**Calculated effective electron mass and minimum direct gap of crystals that contain oxygen**

Below you will find 12 crystals that contain oxygen, together with their effective electron mass and minimum direct gap. These numbers were calculated using CP2K and LDA. A separate method, PBEsol, was used to relax the crystal structures before these calculations were run. Only the mean atomic mass column was not calculated in this way: it is taken from the formula.

| crystal | structure | mean atomic mass (u) | electron mass (mₑ) | minimum direct gap (eV) |
|---|---|---|---|---|
| Si3N2O3 | Cmc2_1 | 20.03 | 0.57 | 2.94 |
| ScAlO3 | R3c | 23.99 | 3.20 | 4.75 |
| ZrTi3O8 | C222 | 30.23 | 0.60 | 2.13 |
| AlCuO2 | P6_3/mmc | 30.63 | 0.66 | 2.55 |
| Y2ScAlO6 | R-3 | 34.57 | 0.82 | 4.33 |
| KLaTi2O6 | I-42m | 36.97 | 0.94 | 1.85 |
| KSc2AgO4 | C2/m | 37.61 | 0.54 | 2.73 |
| Sc2SeSO | P6_3mc | 43.39 | 0.44 | 1.25 |
| GaInCu2O4 | P-3m1 | 46.95 | 0.45 | 0.97 |
| La2Zr2O7 | Fd-3m | 52.02 | 0.87 | 3.85 |
| LaSb5O12 | R-3m | 52.21 | 1.18 | 3.13 |
| TiSnPb2O6 | Pmm2 | 67.70 | 0.57 | 1.92 |

The minimum direct gap ranges from 0.97 eV for GaInCu2O4 up to 4.75 eV for ScAlO3. In most cases, a crystal whose minimum direct gap is larger also has a larger effective electron mass. Compare Si3N2O3 with KLaTi2O6. Although Si3N2O3 has the larger minimum direct gap of the two (2.94 eV and 1.85 eV), its effective electron mass of 0.57 mₑ is smaller than the 0.94 mₑ of KLaTi2O6. Averaged over the 3 crystals that contain aluminium, the minimum direct gap is 3.88 eV, compared with 2.31 eV for the remaining crystals.